For each of 6 films that contain aluminium, the file records the band gap, electron affinity and ionisation energy as calculated with optB88-vdW using SIESTA 5.4.2. Before these calculations, all geometries had been optimised using r2SCAN.

| crystal | crystal structure | film | band gap (eV) | electron affinity (eV) | ionisation energy (eV) |
|---|---|---|---|---|---|
| AlIn2As3(100) | I-4m2 | 8.4 Å | 1.145 | 3.93 | 5.08 |
| Sc3AlN4(010) | C2/m | 4.6 Å | 0.411 | 3.11 | 3.52 |
| GaAlP2(11-20) | P3m1 | 7.7 Å | 1.823 | 3.92 | 5.74 |
| Al4CO4(110) | Cmc2_1 | 9.6 Å | 0.166 | 4.15 | 4.32 |
| AlGa2Sb3(100) | Imm2 | 4.3 Å | 1.177 | 3.73 | 4.91 |
| AlGa4As5(100) | Imm2 | 4.0 Å | 1.791 | 3.55 | 5.34 |

Across the set, band gap ranges from 0.166 eV for Al4CO4(110) to 1.823 eV for GaAlP2(11-20). As a rule, though not without exception, a larger band gap is accompanied by a higher ionisation energy in this set.

The trend does not hold for Sc3AlN4(010) and Al4CO4(110). Although Sc3AlN4(010) has the larger band gap of the two (0.411 eV versus 0.166 eV), its ionisation energy of 3.52 eV is lower than that of Al4CO4(110) (4.32 eV). Averaged over the 3 entries that contain gallium, the band gap is 1.597 eV, compared with 0.574 eV for the rest.